### Crystals that contain strontium: band gap, basal-plane phonon-limited electron mobility at 300 K, volume per atom and density

Here are 6 crystals that contain strontium with their band gap, basal-plane phonon-limited electron mobility at 300 K, volume per atom and density. The values were calculated with r2SCAN, using VASP. Mobilities combine HSE06 bands (VASP) with GGA electron–phonon couplings (Quantum ESPRESSO).

```
crystal          band gap (eV)  basal-plane phonon-limited electron mobility at 300 K (cm²/(V s))  volume per atom (Å³)  density (g/cm³)
Sr2TeS (R-3m)              2.1                                                               56.0                 32.40             4.29
SrMgTe2 (R-3m)             2.2                                                               62.5                 31.71             4.81
SrZn2N2 (P-3m1)            0.9                                                              877.3                 13.49             6.07
SrZn2P2 (P-3m1)            1.1                                                              157.9                 20.51             4.54
SrCa2N2 (P-3m1)            2.1                                                              142.2                 18.58             3.50
Sr2SeS (R-3m)              2.7                                                               50.5                 29.26             4.06
```

On the whole, the basal-plane phonon-limited electron mobility at 300 K goes down as the volume per atom goes up: where the volume per atom is larger, the basal-plane phonon-limited electron mobility at 300 K is mostly lower. The tendency does not hold for Sr2TeS and Sr2SeS. Although Sr2TeS has a larger volume per atom (32.40 Å³ against 29.26 Å³), its basal-plane phonon-limited electron mobility at 300 K (56.0 cm²/(V s)) is higher than that of Sr2SeS (50.5 cm²/(V s)). Of the crystals in the table, Sr2TeS has the largest volume per atom (32.40 Å³) and SrZn2N2 the smallest volume per atom (13.49 Å³).